Table of formation energy and volume per atom for crystals of four elements

The table lists the formation energy and volume per atom of 10 crystals of four elements, as calculated with PBEsol in VASP.

```
crystal            formation energy (eV/atom)  volume per atom (Å³)
Si2Ge3Sn2C (Pmm2)                      0.2558                 21.10
CoCuSnBi (P3m1)                        0.0323                 18.31
In2Sb2As3P (Pmm2)                     −0.0152                 22.90
CoPdTe2Se2 (P2/m)                     −0.3173                 20.59
CoPtIr2Si4 (Pm)                       −0.7223                 13.70
Hf2TiTaSi4 (Pm)                       −0.7718                 15.71
Zn4Be2Se3S3 (Cm)                      −0.7763                 18.92
Ti5NbC2N2 (C2)                        −1.1723                 11.49
MgZn4CdO6 (Cm)                        −1.6114                 12.50
NbMnB2O6 (R-3)                        −2.2551                  9.86
```

The volume per atom ranges from 9.86 Å³ for NbMnB2O6 to 22.90 Å³ for In2Sb2As3P. Where the formation energy is higher, the volume per atom is usually larger too. CoCuSnBi does not follow this tendency. Compared with CoPdTe2Se2, it has the higher formation energy (0.0323 eV/atom against −0.3173 eV/atom), but the smaller volume per atom (18.31 Å³ against 20.59 Å³).